Below are Poisson's ratio, volume per atom and estimated Vickers hardness for 12 crystals that contain aluminium. The values were computed with GFN1-xTB, using tblite. Mean atomic mass: from the formula, not from the calculations. Not all of these crystals are known to be makeable. Calculations of this kind cannot show this, and some exist only on paper.

```
crystal	mean atomic mass (u)	Poisson's ratio	volume per atom (Å³)	estimated Vickers hardness (GPa)
Al6SbP5 (P3m1)	36.54	0.366	22.0	3.1
AlGaInAs3 (Cc)	72.72	0.320	23.5	3.3
Al4As2PN (R3m)	37.84	0.345	19.3	3.8
Al2Ga6As7N (P3m1)	63.17	0.307	22.0	4.2
Al2GaIn4P7 (R3m)	57.13	0.319	24.3	4.3
AlGa2As3 (Cc)	65.20	0.284	23.2	4.5
Al5Ga3As7P (Cm)	56.22	0.297	22.4	4.5
AlInP2 (Cm)	50.94	0.309	23.7	4.6
Al8As5P3 (Pm)	42.71	0.301	21.5	4.8
Al2Ga2AsP3 (Fmm2)	45.16	0.261	22.0	5.3
Al4AsP3 (Cm)	34.47	0.281	21.4	5.3
Al3Ga2AsP4 (R3m)	41.92	0.269	21.9	5.5
```

The table shows a tendency toward a lower Poisson's ratio in crystals with a higher estimated Vickers hardness. The tendency does not hold for Al8As5P3 and AlGa2As3. Although the estimated Vickers hardness of Al8As5P3 (4.8 GPa) is higher than that of AlGa2As3 (4.5 GPa), its Poisson's ratio (0.301) is higher than that of AlGa2As3 (0.284).